# Table of zinc vacancies: maximum gap near the Fermi level, maximum shift of a host atom and outward shift of the neighbours

Calculated maximum gap near the Fermi level, maximum shift of a host atom and outward shift of the neighbours are given for 12 zinc vacancies. The calculations were done with r2SCAN in the unnamed plane-wave code.

```
crystal      crystal structure                                      defect  max. gap near the Fermi level (eV)  max. shift of a host atom (Å)  mean outward shift of neighbours (Å)
Mg3Zn2O5                  R-3m                Zn vacancy, cell of 39 atoms                                3.70                           0.10                                 0.084
Mg2Zn3S5                   R3m  Zn vacancy (site 2 of 3), cell of 29 atoms                                2.54                           0.14                                 0.062
Zn4SeS3                   P3m1  Zn vacancy (site 2 of 4), cell of 31 atoms                                2.37                           0.16                                -0.058
Zn2CdSe3                P6_3mc  Zn vacancy (site 2 of 2), cell of 47 atoms                                1.40                           0.17                                -0.044
Mg2ZnCdO4                   Cm  Zn vacancy (site 1 of 2), cell of 31 atoms                                1.95                           0.20                                 0.124
Zn5Te3S2                   R3m  Zn vacancy (site 2 of 5), cell of 29 atoms                                0.58                           0.22                                -0.211
Zn2SiGeAs4                 I-4  Zn vacancy (site 1 of 2), cell of 39 atoms                                0.99                           0.23                                -0.219
ZnCdSn2As4                 I-4                Zn vacancy, cell of 39 atoms                                0.23                           0.24                                -0.225
MgZnO2                   P-4m2                Zn vacancy, cell of 31 atoms                                2.50                           0.24                                 0.235
HgZnTe2                 P6_3mc                Zn vacancy, cell of 31 atoms                                0.53                           0.34                                -0.133
Zn5Cd5Te8S2                 Cm  Zn vacancy (site 5 of 5), cell of 39 atoms                                0.62                           0.34                                -0.144
Zn5Te2S3                    C2  Zn vacancy (site 3 of 3), cell of 39 atoms                                1.13                           0.59                                -0.231
```

When the crystals are compared, a larger maximum shift of a host atom is usually matched by a smaller maximum gap near the Fermi level. The Zn vacancy in Zn5Te2S3 is an exception. Its maximum shift of a host atom is larger than that of the Zn vacancy in ZnCdSn2As4 (0.59 Å against 0.24 Å). Yet its maximum gap near the Fermi level, 1.13 eV, is larger than that of the Zn vacancy in ZnCdSn2As4, 0.23 eV.

The maximum shift of a host atom ranges from 0.10 Å for the Zn vacancy in Mg3Zn2O5 to 0.59 Å for the Zn vacancy in Zn5Te2S3. A mean maximum shift of a host atom of 0.37 Å is obtained for the 4 crystals that contain tellurium. The remaining crystals give 0.18 Å.